We calculated the distance to the site's neighbours and substitution energy of 15 nickel-doped crystals with PBEsol, using VASP. The results are listed below.

| crystal | crystal structure | defect | mean distance to neighbours (Å) | substitution energy (eV) |
|---|---|---|---|---|
| Li3AlGa2O6 | C2/m | Ni-doped, cell of 48 atoms | 2.187 | 4.822 |
| AlRu | CsCl type | Ni-doped, cell of 32 atoms | 2.574 | -0.365 |
| NbCoSn | I-4m2 | Ni-doped, −1.5% biaxial strain in the (001) plane, cell of 24 atoms | 2.552 | 0.598 |
| Co4Si3Ge | R3 | Ni-doped, cell of 32 atoms | 2.546 | 0.102 |
| Hg2Pt | P4/mmm | Ni-doped, cell of 24 atoms | 2.756 | 0.350 |
| CuSe2 | Pa-3 | Ni-doped, cell of 24 atoms | 2.426 | -0.636 |
| CoSi2 | I4/mmm | Ni-doped, −0.8% biaxial strain in the (001) plane, cell of 24 atoms | 2.302 | 1.187 |
| SrTiO3 | I4/mcm | Ni-doped, cell of 40 atoms | 1.897 | 8.100 |
| BiFeO3 | R3c | Ni-doped, cell of 30 atoms | 2.021 | 1.421 |
| ScTaFe2 | Heusler | Ni-doped, cell of 32 atoms | 2.638 | 0.220 |
| Ag2BrCl | P3m1 | Ni-doped, cell of 36 atoms | 2.314 | 1.137 |
| Ir | hcp | Ni-doped, cell of 36 atoms | 2.694 | -0.033 |
| FeCo | CsCl type | Ni-doped, cell of 32 atoms | 2.461 | 0.149 |
| BaSnO3 | cubic perovskite | Ni-doped, cell of 35 atoms | 1.959 | 4.508 |
| HfCo2 | cubic Laves | Ni-doped, cell of 24 atoms | 2.402 | -0.112 |

The distance to the site's neighbours and the substitution energy tend to move in opposite directions: a larger distance to the site's neighbours usually comes with a lower substitution energy. Ni-doped Hg2Pt and Ni-doped CuSe2 go against this tendency. Ni-doped Hg2Pt has the larger distance to the site's neighbours (2.756 Å against 2.426 Å), yet its substitution energy is higher: 0.350 eV against -0.636 eV. Likewise, the substitution energy of Ni-doped NbCoSn is higher than that of Ni-doped HfCo2 (0.598 eV against -0.112 eV), even though Ni-doped NbCoSn has the larger distance to the site's neighbours, 2.552 Å against 2.402 Å. Of all entries, Ni-doped Hg2Pt has the largest distance to the site's neighbours (2.756 Å) and Ni-doped SrTiO3 the smallest distance to the site's neighbours (1.897 Å). Averaged over the 4 crystals that contain oxygen, the distance to the site's neighbours is 2.016 Å. For the rest it is 2.515 Å. The defects carry no charge. Atoms removed or added are exchanged with the pure elements.